Calculated band gap, mean nearest-neighbour distance and effective electron mass of crystals of space group P1

The following table contains band gap, mean nearest-neighbour distance and effective electron mass for 15 crystals of space group P1. The values were calculated with Quantum ESPRESSO at the PBEsol level. Unlike the other values, the mean atomic mass follows from the chemical formula.

```
crystal,band gap (eV),mean atomic mass (u),mean nearest-neighbour distance (Å),electron mass (mₑ)
BPO4,5.5,17.6,1.4624,0.81
CsAlSiO4,4.0,36.0,1.8335,0.43
SiGe2CN4O2,3.6,27.3,1.5802,0.59
SiGeSO3,3.5,30.1,1.7365,0.51
GaInP2N4O2,3.0,33.5,1.6772,0.52
Zr2HfSi3N8,2.5,39.8,1.8071,1.06
BPS3O,2.5,25.7,1.7222,0.60
Li3AlGa2S3O3,2.4,27.6,2.0123,0.83
AlGa6InO12,2.1,37.6,1.8625,0.24
YZn2InSi2N6,1.9,39.6,1.8535,0.27
Nb2SbAsO8,1.8,42.5,1.9055,1.40
GeSnSeS3,1.7,61.1,2.2821,0.29
Zn4SiGe2SnN8,1.7,41.6,1.8782,0.19
Al2GaInSe6,1.3,71.2,2.3954,0.16
MgZnCdO3,1.0,41.7,1.9979,0.19
```

Of all entries, the mean nearest-neighbour distance is largest for Al2GaInSe6 (2.3954 Å) and smallest for BPO4 (1.4624 Å). Where the band gap is larger, the mean nearest-neighbour distance is, as a rule, smaller. An exception is formed by CsAlSiO4 and GaInP2N4O2: the band gap of CsAlSiO4 (4.0 eV) is larger than that of GaInP2N4O2 (3.0 eV), yet its mean nearest-neighbour distance (1.8335 Å) is larger than that of GaInP2N4O2 (1.6772 Å).

With PBEsol, band gaps are usually obtained smaller than those measured.